## Calculated effective hole mass, minimum direct gap and effective electron mass for crystals of four elements

We calculate the effective hole mass, minimum direct gap and effective electron mass of 17 crystals of four elements with PBEsol, running CP2K, and collect the results in this table. All structures use geometries that r2SCAN relaxed beforehand. Unlike the other columns, the mean atomic mass follows from the formula rather than from the calculations.

| crystal | hole mass (mₑ) | mean atomic mass (u) | minimum direct gap (eV) | electron mass (mₑ) |
|---|---|---|---|---|
| BaHf2PbO6 (Amm2) | 1.5 | 80 | 3.883 | 0.869 |
| AlGa4InP6 (P3m1) | 0.3 | 51 | 0.923 | 0.171 |
| SrCaPt2O6 (P-6m2) | 1.7 | 61 | 1.843 | 0.855 |
| SrGaBO4 (Pnma) | 1.9 | 33 | 3.703 | 0.424 |
| ZrSiPb2O6 (Amm2) | 0.4 | 63 | 2.119 | 0.275 |
| ZrAl2PbO6 (I-42m) | 0.7 | 45 | 2.708 | 0.855 |
| ScInB2S6 (R-3) | 0.6 | 37 | 1.536 | 0.781 |
| Sr3HfTiO7 (I4mm) | 1.3 | 50 | 2.143 | 0.644 |
| Zn2SiSnO6 (R3) | 2.6 | 37 | 2.094 | 0.241 |
| BaHfAl2O6 (I-42m) | 0.9 | 47 | 3.419 | 1.582 |
| LaScAl2O6 (P-3m1) | 1.5 | 33 | 3.598 | 1.490 |
| Ba3TiSn2O9 (P4/mmm) | 1.3 | 56 | 1.536 | 0.226 |
| ZrAl2PbO6 (R32) | 1.2 | 45 | 2.658 | 1.269 |
| TaNbAg2O6 (R3) | 1.8 | 59 | 1.976 | 0.727 |
| Ca2ScNbO6 (P4/mmm) | 1.3 | 31 | 1.408 | 0.407 |
| BaAl2SnO6 (I-42m) | 1.0 | 41 | 0.900 | 0.248 |
| LaAl2BiO6 (P-3m1) | 1.7 | 50 | 2.407 | 0.436 |

Crystals with a larger minimum direct gap mostly have a larger effective electron mass as well. Compare SrGaBO4 with SrCaPt2O6: SrGaBO4 has a larger minimum direct gap (3.703 eV against 1.843 eV), and still its effective electron mass is smaller (0.424 mₑ against 0.855 mₑ).

The table's largest effective electron mass belongs to BaHfAl2O6 (1.582 mₑ), its smallest to AlGa4InP6 (0.171 mₑ). For the 3 crystals that contain tin, the effective electron mass averages 0.238 mₑ, compared with 0.770 mₑ for the rest.